Computed minimum direct gaps of selected crystals of space group P-3m1

Table contents: minimum direct gaps of 10 crystals of space group P-3m1, from revTPSS calculations performed with VASP. All structures had been relaxed with PBEsol prior to these calculations. Unlike the other columns, the mean atomic mass follows from the chemical formula rather than from calculation.

| crystal | mean atomic mass (u) | minimum direct gap (eV) |
|---|---|---|
| SrCd2As2 | 92.46 | 0.4 |
| Cs2ScAuCl6 | 72.04 | 2.3 |
| Cs2HfF6 | 62.03 | 7.8 |
| Cs2ScCuCl6 | 58.70 | 1.8 |
| GaInCu2O4 | 46.95 | 1.1 |
| Y2O3 | 45.16 | 4.6 |
| Si3Ge | 39.22 | 0.8 |
| ScGaCu2O4 | 38.22 | 1.6 |
| AlGaCu2O4 | 35.97 | 2.2 |
| ScAlN2 | 24.99 | 1.4 |

Among the listed crystals, minimum direct gap is largest for Cs2HfF6 (7.8 eV) and smallest for SrCd2As2 (0.4 eV). Mean atomic mass varies independently of minimum direct gap across the listed crystals, as far as the table shows. For the subset of 3 crystals that contain caesium, the mean minimum direct gap is 4.0 eV. For the remaining crystals it is 1.7 eV.